Gathered in the table are 6 films that contain sulfur, together with their minimum direct gap and electron affinity as calculated with Quantum ESPRESSO using PW91. Structural relaxation preceded the calculations and was performed with PBEsol.

```
crystal         crystal structure    film  minimum direct gap (eV)  electron affinity (eV)
SrS(001)                rock salt  17.9 Å                    2.421                     2.2
RbAuS(100)                   Cmcm   9.9 Å                    1.892                     2.3
MgZn2S3(11-20)               P3m1   7.7 Å                    2.737                     3.4
Pb2SeS(100)                P4/nmm   8.6 Å                    1.143                     3.5
PbS(110)                rock salt  12.5 Å                    1.056                     3.5
HgS(110)              zinc blende  10.4 Å                    0.496                     5.0
```

In most of these crystals a larger electron affinity is matched by a smaller minimum direct gap, although this holds as a tendency rather than a rule. One departure from the trend concerns MgZn2S3(11-20) and SrS(001). Although the electron affinity of MgZn2S3(11-20) is larger, at 3.4 eV compared with 2.2 eV, its minimum direct gap is larger, 2.737 eV against 2.421 eV.